## Point defects in crystals that contain gallium: maximum atomic spin moment and maximum gap near the Fermi level

This table gives 9 point defects in crystals that contain gallium and their maximum atomic spin moment and maximum gap near the Fermi level. All values come from r2SCAN calculations run in VASP 6.6.1. Structure relaxation was done earlier, with PBEsol.

```
crystal     crystal structure                                      defect  max. spin moment of an atom (μB)  max. gap near the Fermi level (eV)
Sc3GaN4                 P-43m            F interstitial, cell of 33 atoms                             0.127                               2.960
AlGaAsP                  Pmm2           As interstitial, cell of 33 atoms                             0.175                               0.532
ScGa2InO6                  R3                  Pb-doped, cell of 40 atoms                             0.210                               1.702
Al3Ga2InP6                 Cm  Ga vacancy (site 1 of 2), cell of 23 atoms                             0.240                               0.978
Al3GaO6                    R3                                    16.7% Zr                             0.371                               3.073
AlGaO3                    R32                Ga vacancy, cell of 39 atoms                             0.467                               4.223
Ga2InN3                P6_3mc                In vacancy, cell of 35 atoms                             0.529                               0.202
Sc2Al3GaN6                 Cm  Sc vacancy (site 1 of 2), cell of 35 atoms                             0.536                               1.971
GaCuSe2                 I-42d                  Co-doped, cell of 32 atoms                             1.896                               0.524
```

The maximum atomic spin moment does not follow the maximum gap near the Fermi level in any clear way here.